## Calculated band gaps for crystals of two elements

With r2SCANh in the unnamed code, the band gaps were calculated for 16 crystals of two elements. The results are listed in the table. The mean atomic mass is fixed by the formula. It is not obtained from the calculations.

```
crystal     structure  band gap (eV)  mean atomic mass (u)
NaI         rock salt            5.0                  74.9
WSe2         P6_3/mmc            1.6                 113.9
PbSe        rock salt            1.0                 143.1
InN       zinc blende            0.4                  64.4
MgH2           rutile            5.3                   8.8
KBr         CsCl type            5.4                  59.5
MgS       zinc blende            4.7                  28.2
CaSe        rock salt            3.1                  59.5
Li2Se    antifluorite            4.0                  31.0
NaCl        CsCl type            5.6                  29.2
KBr       zinc blende            5.5                  59.5
KCl         rock salt            6.5                  37.3
GaP       zinc blende            2.3                  50.3
BeSe      zinc blende            3.6                  44.0
CdSe      zinc blende            1.6                  95.7
MgI2         fluorite            1.8                  92.7
```

In most cases, a higher mean atomic mass goes with a smaller band gap. Exceptions may occur. Against this tendency, the band gap of NaI (5.0 eV) is larger than that of GaP (2.3 eV), although NaI has a higher mean atomic mass (74.9 u against 50.3 u). The same kind of deviation is also seen when KBr (zinc blende) is compared with Li2Se. A higher mean atomic mass is computed for KBr (zinc blende) (59.5 u against 31.0 u). Even so, a larger band gap is computed for KBr (zinc blende) (5.5 eV) than for Li2Se (4.0 eV). The band gap ranges from 0.4 eV for InN to 6.5 eV for KCl.